Crystals that contain gallium: elastic constant C12, mean nearest-neighbour distance, Poisson's ratio and Debye temperature

For 11 crystals that contain gallium, elastic constant C12, mean nearest-neighbour distance, Poisson's ratio and Debye temperature were calculated with PET-MAD-S 1.6, using UPET 0.3.1. The results are tabulated below.

```
crystal               C12 (GPa)  mean nearest-neighbour distance (Å)  Poisson's ratio  elastic Debye temperature (K)
GaInAs2 (P3m1)               41                                2.520            0.270                            272
GaBiN2 (P4/mmm)              94                                2.374            0.272                            418
GaInN2 (P3m1)               112                                1.995            0.298                            469
Ga5Sb4As (I-4m2)             18                                2.607            0.242                            265
AlGa7Sb4As4 (P3m1)           36                                2.513            0.247                            286
Al3Ga3Ag2 (P-4m2)            65                                2.837            0.429                            185
Ga2Au (antifluorite)         81                                2.638            0.400                            175
Ga3SbAs2 (P3m1)              34                                2.484            0.240                            296
Al3Ga3Sb5As (P3m1)           36                                2.609            0.258                            276
Ga3SbPN (P3m1)               62                                2.208            0.325                            297
YGa3N4 (P-43m)              131                                2.011            0.320                            480
```

Debye temperature and mean nearest-neighbour distance tend to move in opposite directions: where Debye temperature is higher, mean nearest-neighbour distance is usually smaller. The tendency does not hold for GaBiN2 and Ga3SbPN. Despite a higher Debye temperature (418 K against 297 K), GaBiN2 has a larger mean nearest-neighbour distance, 2.374 Å against 2.208 Å. At the top of the mean nearest-neighbour distance range is Al3Ga3Ag2 with 2.837 Å. At the bottom is GaInN2 with 1.995 Å.